Calculated elastic constant C33, minimum optical phonon frequency, elastic constant C44 and elastic constant C11 of crystals that contain aluminium

In the table I have put together the elastic constant C33, minimum optical phonon frequency, elastic constant C44 and elastic constant C11 of 10 crystals that contain aluminium. I calculated every value myself in SevenNet at the SevenNet-0 level.

```
crystal            C33 (GPa)  min. optical phonon at Γ (cm⁻¹)  C44 (GPa)  C11 (GPa)
ScAlO3 (R3)            262.3                           186.60      65.59     350.99
LiMgAlF6 (P-31c)       130.0                           124.53      58.35     139.98
Al3BiO6 (R3)           257.5                           118.09      70.86     318.06
AlCoCu (P3m1)          280.4                           111.22      56.61     226.07
Al4CoNi2Ru (R-3m)      278.4                           109.72      37.89     251.17
TaAlCoNi (P4mm)        253.8                           107.04      69.94     218.41
Al6CoNi2 (I4/mmm)      195.4                           104.06      38.48     186.72
Sc2AlGa2N5 (R3m)       431.9                            81.02      93.74     368.93
Sc4Al2CuIr (R-3m)      132.8                            24.63      20.32     129.03
Sc4AlN5 (I4/mmm)       317.5                          -151.22     118.55     371.87
```

Comparing the elastic constant C33 with the minimum optical phonon frequency, I did not see a consistent pattern in these crystals. A note on reading the table: I wrote imaginary frequencies with a minus sign, so any negative value means the structure is unstable in this form.